## Data on crystals that contain zirconium: volume per atom, density of states near the Fermi level and formation energy

This table gives volume per atom, density of states near the Fermi level and formation energy for 18 crystals that contain zirconium. They were computed in VASP at the PBEsol level. Unlike the other columns, the mean atomic mass follows directly from each formula.

| crystal | volume per atom (Å³) | DOS within 0.2 eV of the Fermi level (states/eV per atom) | mean atomic mass (u) | formation energy (eV/atom) |
|---|---|---|---|---|
| ZrHfWN3 (P3m1) | 11.0 | 0.4 | 82.60 | −1.33 |
| ZrWSi2Ge2 (C2) | 15.5 | 0.3 | 79.42 | −0.35 |
| ZrAlPd (Imma) | 16.7 | 1.1 | 74.88 | −0.75 |
| Zr2Hf2CN3 (P-6m2) | 12.4 | 0.3 | 74.18 | −1.33 |
| ZrTaC2 (P-4m2) | 14.9 | 0.4 | 74.05 | −0.17 |
| Zr3Hf2C5 (R-3m) | 12.5 | 0.1 | 69.07 | −0.97 |
| Zr2V3Mn (R-3m) | 15.4 | 1.2 | 65.04 | −0.12 |
| ZrAgSi2 (P4/nmm) | 16.5 | 0.4 | 63.82 | −0.46 |
| ZrHfCo4Si4 (C2/m) | 13.1 | 0.5 | 61.78 | −0.87 |
| Zr4HfN5 (C2/m) | 11.7 | 0.3 | 61.34 | −1.98 |
| Ba2ZrMoO6 (Fm-3m) | 13.8 | 0.4 | 55.78 | −2.93 |
| Zr2AlC (P6_3/mmc) | 17.0 | 0.3 | 55.36 | −0.71 |
| ZrNb3N4 (R-3m) | 10.8 | 0.4 | 53.25 | −1.40 |
| Zr2NbCN2 (Imm2) | 11.6 | 0.3 | 52.56 | −1.45 |
| Zr2TiC3 (P-3m1) | 11.8 | 0.2 | 44.39 | −0.88 |
| ZrTi3Si4 (Pm) | 15.3 | 0.3 | 43.40 | −0.87 |
| ZrCo2Si6 (Immm) | 14.0 | 0.2 | 41.96 | −0.52 |
| ZrV2N3 (I4/mmm) | 9.8 | 0.7 | 39.19 | −1.35 |

The formation energy is highest for Zr2V3Mn (−0.12 eV/atom) and lowest for Ba2ZrMoO6 (−2.93 eV/atom). Across the table, the volume per atom tends to be larger in crystals whose formation energy is higher. Compare ZrHfWN3 and Ba2ZrMoO6: the formation energy is −1.33 eV/atom for ZrHfWN3 and −2.93 eV/atom for Ba2ZrMoO6, while the volume per atom is 11.0 Å³ and 13.8 Å³. So the crystal with the higher formation energy here has the smaller volume per atom. Of the crystals, 6 contain nitrogen. Their mean formation energy is −1.47 eV/atom, compared with −0.80 eV/atom for the remainder.

Some of these crystals exist only on paper. Calculations like these do not show whether they can be made.